### Density and volume per atom calculated for crystals that contain aluminium

The following table reports calculated density and volume per atom for 7 crystals that contain aluminium, obtained with PET-MAD-S 1.6 in UPET 0.3.1. The mean atomic mass is included for reference and is fixed by the formula, independent of the calculations.

| crystal | density (g/cm³) | volume per atom (Å³) | mean atomic mass (u) |
|---|---|---|---|
| AlAg6Sb (Pmm2) | 9.11 | 18.132 | 99.50 |
| AlGa3Sb4 (P3m1) | 5.16 | 29.072 | 90.40 |
| Al2GaIn5Sb2P6 (Pm) | 4.57 | 25.624 | 70.45 |
| Al4SiC2 (R3m) | 2.77 | 13.693 | 22.86 |
| Ga3AlN4 (Pm) | 5.45 | 11.131 | 36.52 |
| NbAl12 (Im-3) | 3.12 | 17.052 | 32.05 |
| Sc2AlIn3N6 (Pmmm) | 6.58 | 11.476 | 45.45 |

For the majority of entries, a crystal whose mean atomic mass is higher than that of another also has a higher density. This trend is not without exceptions. AlGa3Sb4 has a higher mean atomic mass than Sc2AlIn3N6 (90.40 u against 45.45 u), yet its density is lower (5.16 g/cm³ against 6.58 g/cm³).

Although the atoms in AlGa3Sb4 are heavier than those in Sc2AlIn3N6, each occupies more space, 29.072 Å³ compared with 11.476 Å³. Density being mean atomic mass over volume per atom, this larger volume is what makes AlGa3Sb4 the less dense crystal. Another deviation is found when Al2GaIn5Sb2P6 is compared with Ga3AlN4. The higher mean atomic mass belongs to Al2GaIn5Sb2P6 (70.45 u, compared with 36.52 u for Ga3AlN4), but the density of Al2GaIn5Sb2P6, 4.57 g/cm³, is lower than that of Ga3AlN4, 5.45 g/cm³. Al2GaIn5Sb2P6 has the heavier atoms, yet it is less dense than Ga3AlN4. The reason is the volume per atom, 25.624 Å³ for Al2GaIn5Sb2P6 and 11.131 Å³ for Ga3AlN4, which rises by more than the mass does, and density is simply the mean atomic mass divided by this volume. Averaged over the 3 crystals that contain antimony, the density is 6.28 g/cm³, against 4.48 g/cm³ for the others.